For this exercise we calculated the effective hole mass, shear modulus and elastic constant C11 of 11 crystals that contain silicon with r2SCAN, using VASP, and collected the results in the table.

| crystal | structure | hole mass (mₑ) | shear modulus (GPa) | C11 (GPa) |
|---|---|---|---|---|
| CdSiSb2 | I-42d | 0.09 | 25.93 | 77 |
| Ga2SiSe | I-42d | 0.20 | 38.24 | 98 |
| Si3P4 | P-43m | 0.31 | 62.61 | 139 |
| SiGe | wurtzite | 0.19 | 63.50 | 178 |
| Si13Sn | R3 | 0.22 | 64.65 | 185 |
| Si13Ge | R3 | 0.21 | 68.66 | 195 |
| OsSi | P2_13 | 0.97 | 84.97 | 265 |
| HfNiSi | half-Heusler | 0.62 | 98.51 | 299 |
| InSiCN | P3m1 | 0.54 | 105.03 | 323 |
| ZrHfSiGeO8 | I-4m2 | 2.69 | 102.11 | 408 |
| SiC | P6_3mc | 0.60 | 204.36 | 524 |

The shear modulus ranges from 25.93 GPa for CdSiSb2 to 204.36 GPa for SiC. Compare the elastic constant C11 with the shear modulus: where one is higher, the other is usually higher too. ZrHfSiGeO8 and InSiCN go against this. The elastic constant C11 is higher for ZrHfSiGeO8 (408 GPa) than for InSiCN (323 GPa), whereas the shear modulus of ZrHfSiGeO8, 102.11 GPa, is lower than that of InSiCN, 105.03 GPa.